# Computed effective hole mass and minimum direct gap for a set of crystals that contain aluminium

We begin with a table of 10 crystals that contain aluminium and their effective hole mass and minimum direct gap. The values come from calculations with r2SCAN, carried out in VASP. The mean atomic mass in the table is not a result of the calculations. It follows directly from the formula.

| crystal | structure | mean atomic mass (u) | hole mass (mₑ) | minimum direct gap (eV) |
|---|---|---|---|---|
| AlGa2As3 | P6_3mc | 65.20 | 0.2 | 1.22 |
| AlGa2As2P | Pm | 57.87 | 0.2 | 1.65 |
| AlGaAg2Te4 | Pc | 102.86 | 0.2 | 1.02 |
| Al4GaAs3P2 | I-4m2 | 46.44 | 0.3 | 1.87 |
| AlGaIn2N4 | Cm | 47.80 | 0.3 | 1.12 |
| ScAl2GaN4 | P3m1 | 28.08 | 0.7 | 3.39 |
| BaAl2SnO6 | I-42m | 40.60 | 1.1 | 1.38 |
| Y2AlGa3N6 | Cm | 41.50 | 1.3 | 2.19 |
| ScAl3N4 | Pm | 22.74 | 2.9 | 4.25 |
| Al3InO6 | Cm | 29.18 | 3.0 | 4.26 |

If we compare the mean atomic mass with the minimum direct gap, we see a general tendency for a higher mean atomic mass to come with a smaller minimum direct gap. We should not read too much into this tendency. For Al4GaAs3P2 the mean atomic mass is 46.44 u and for BaAl2SnO6 it is 40.60 u, so Al4GaAs3P2 has the higher mean atomic mass. Its minimum direct gap, however, is larger, at 1.87 eV against 1.38 eV. Among the crystals in the table, Al3InO6 has the largest minimum direct gap (4.26 eV), and AlGaAg2Te4 has the smallest minimum direct gap (1.02 eV). The mean minimum direct gap is 1.78 eV for the 7 crystals that contain gallium, and 3.30 eV for those that do not.